Minimum direct gaps of crystals that contain tin, as calculated

For 8 crystals that contain tin we calculated the minimum direct gaps with G0W0@PBE in VASP 6.6.1, and the table collects the results. The crystal structures were relaxed beforehand with PBE, and these calculations start from those structures. The mean atomic mass is not a calculated result. It follows directly from the formula.

| crystal | minimum direct gap (eV) | mean atomic mass (u) |
|---|---|---|
| GeSnTe2 (Cm) | 0.61 | 112 |
| TiNiSn (half-Heusler) | 1.58 | 75 |
| InCo3SnS2 (R-3m) | 0.62 | 68 |
| HfSnO4 (P-42_1m) | 3.80 | 60 |
| SnTeO4 (Cmmm) | 2.39 | 52 |
| SnSiO4 (F-43m) | 5.83 | 35 |
| CaSnF6 (R-3) | 9.59 | 34 |
| Li2SnF6 (P-31m) | 8.86 | 27 |

In general, a higher mean atomic mass comes with a smaller minimum direct gap in this table, with some exceptions. Not every pair fits. For TiNiSn the mean atomic mass is 75 u and for InCo3SnS2 it is 68 u, so TiNiSn is ahead there. Its minimum direct gap, however, is larger: 1.58 eV for TiNiSn, 0.62 eV for InCo3SnS2. The minimum direct gap spans from 0.61 eV for GeSnTe2 up to 9.59 eV for CaSnF6.